Results for point defects in crystals that contain phosphorus: maximum gap near the Fermi level, distance to the site's neighbours and maximum atomic spin moment

The table lists the maximum gap near the Fermi level, distance to the site's neighbours and maximum atomic spin moment of 9 point defects in crystals that contain phosphorus, as calculated at the HSE06 level with the unnamed code.

| crystal | crystal structure | defect | max. gap near the Fermi level (eV) | mean distance to neighbours (Å) | max. spin moment of an atom (μB) |
|---|---|---|---|---|---|
| Mg2PN3 | Cmc2_1 | Se-doped, cell of 36 atoms | 2.89 | 2.219 | 0.090 |
| MgPSe3 | – | 12.5% Si, sheet | 2.78 | 2.240 | 0.118 |
| MgGeP2 | I-42d | 10% Ag | 1.33 | 2.501 | 0.136 |
| ZnCdSi2P4 | I-4 | Au-doped, cell of 40 atoms | 1.25 | 2.433 | 0.174 |
| KPH2O4 | Fdd2 | Si-doped, cell of 32 atoms | 4.70 | 1.631 | 0.405 |
| Na3InP2O8 | C2/m | N-doped, cell of 42 atoms | 2.80 | 1.647 | 0.571 |
| AuPO4 | C2/c | Ge-doped, cell of 36 atoms | 1.99 | 1.784 | 0.615 |
| ZnSnP2 | I-42d | Mo-doped, cell of 40 atoms | 1.40 | 2.376 | 1.360 |
| CdSiP2 | I-42d | Fe-doped, cell of 40 atoms | 1.83 | 2.441 | 3.507 |

The largest maximum atomic spin moment in the table is found for Fe-doped CdSiP2 (3.507 μB), and the smallest for Se-doped Mg2PN3 (0.090 μB). From the values obtained, no clear connection between the maximum gap near the Fermi level and the maximum atomic spin moment is found. When the crystals are divided according to whether they contain magnesium, mean maximum atomic spin moments of 0.115 μB (for the 3 that do) and 1.105 μB (for the others) are found.